Calculated volume per atom and density for crystals of space group R-3m

Table of volume per atom and density for 11 crystals of space group R-3m. The calculations were done in Quantum ESPRESSO with PBEsol. Mean atomic mass comes straight from the formula, not from the calculations.

```
crystal     volume per atom (Å³)  mean atomic mass (u)  density (g/cm³)
Ag3Au                     16.724                   130             12.9
Ta7Cu6                    14.599                   127             14.4
Rh                        13.569                   103             12.6
ZnPb3S4                   22.897                   102              7.4
AlCu2Pt                   13.186                    87             11.0
As                        20.833                    75              6.0
Ca2TeSe                   28.043                    72              4.2
BaZnF4                    14.838                    46              5.2
BaTiF6                    14.214                    37              4.4
Li3PdRu3O8                 9.966                    37              6.2
CaCN2                     14.251                    20              2.3
```

Roughly speaking, mean atomic mass follows density: a higher density mostly goes with a higher mean atomic mass. Li3PdRu3O8 and Ca2TeSe don't fit this. The density of Li3PdRu3O8 is higher (6.2 g/cm³ vs. 4.2 g/cm³), but its mean atomic mass of 37 u is lower than the 72 u of Ca2TeSe. For Ca2TeSe, the heavier atoms are outweighed by a larger volume per atom: 28.043 Å³, compared with 9.966 Å³ for Li3PdRu3O8. That is why Ca2TeSe is the less dense of the two. The density of Ta7Cu6 is highest in the table at 14.4 g/cm³, while that of CaCN2 is lowest at 2.3 g/cm³.